The following 10 crystals that contain iridium are listed with their densities of states near the Fermi level, as calculated with LDA in the program SIESTA. Before these calculations, the structures were relaxed with a different method, PBE. Mean atomic masses are given for reference. They follow from the chemical formulas and are not results of the calculations.

| crystal | structure | mean atomic mass (u) | DOS within 0.2 eV of the Fermi level (states/eV per atom) |
|---|---|---|---|
| CuIr | WC type | 128 | 1.22 |
| Pd2Ir2SiGe | P3m1 | 116 | 0.53 |
| Pt3IrSi4 | Pm | 111 | 0.25 |
| AlIr | P3m1 | 110 | 0.52 |
| Pd3IrSi4 | Pm | 78 | 0.24 |
| NiIrSi2 | Pmc2_1 | 77 | 0.34 |
| IrRu3Si4 | Pm | 76 | 0.51 |
| IrRuSi4 | R-3m | 68 | 0.54 |
| Ni3IrSi4 | Pm | 60 | 0.28 |
| Li2IrMoO6 | R-3 | 40 | 0.57 |

Of the crystals in the table, CuIr has the highest density of states near the Fermi level at 1.22 states/eV per atom, and Pd3IrSi4 has the lowest, at 0.24 states/eV per atom. No consistent pattern links the density of states near the Fermi level to the mean atomic mass in these data. On average, the density of states near the Fermi level is 0.38 states/eV per atom for the 7 crystals that contain silicon and 0.77 states/eV per atom for the rest.